Using AM05 as implemented in VASP, we computed the band gaps of 18 crystals that contain cadmium, and the table shows them side by side. These calculations start from structures that had already been relaxed with r2SCAN. The mean atomic mass column is read off the formula, not computed in the runs.

| crystal | structure | mean atomic mass (u) | band gap (eV) |
|---|---|---|---|
| Mg6ZnCdO8 | P2/m | 28 | 2.76 |
| Cd2SiSnO6 | R3 | 47 | 1.72 |
| MgZnCd2O4 | Cmc2_1 | 47 | 0.65 |
| Ga2CdS4 | spinel | 54 | 1.37 |
| CdRh2O4 | spinel | 55 | 0.74 |
| ScTaCd2O6 | P4/mmm | 55 | 0.00 |
| CdSnO3 | R-3 | 56 | 1.19 |
| CdBi2O6 | Pmn2_1 | 70 | 0.15 |
| CdPbO3 | R-3 | 74 | 0.00 |
| MgCd2Se3 | Cmc2_1 | 81 | 1.21 |
| Cd3Te2S | Cm | 104 | 0.28 |
| Cd3HgSe4 | R-3m | 107 | 0.00 |
| Cd8Te6SeS | Pmm2 | 111 | 0.48 |
| ZnCd3Te4 | P-43m | 114 | 0.73 |
| Al2GaCd3Bi3Te3 | Cm | 123 | 0.00 |
| GaCdBiTe | R3m | 130 | 0.00 |
| Cd4Hg4Te6SeS | Pmm2 | 133 | 0.00 |
| CdPb2Te2Se | I4/mmm | 143 | 0.00 |

The band gap of CdRh2O4 is 0.74 eV, almost that of ZnCd3Te4, 0.73 eV. Their mean atomic masses, 55 u and 114 u, are clearly apart. A larger band gap generally goes with a lower mean atomic mass here, although individual crystals may not follow it. One pair that goes against it is ZnCd3Te4 and ScTaCd2O6. Although ZnCd3Te4 has the larger band gap, 0.73 eV compared with 0.00 eV, its mean atomic mass of 114 u is higher than the 55 u of ScTaCd2O6. The same holds for MgCd2Se3 compared with MgZnCd2O4. Although MgCd2Se3 has a larger band gap (1.21 eV versus 0.65 eV), its mean atomic mass of 81 u is higher than the value of 47 u for MgZnCd2O4. A mean band gap of 1.54 eV for the 3 crystals that contain magnesium stands against 0.44 eV for all the others.

Measured band gaps are usually larger than those calculated with AM05.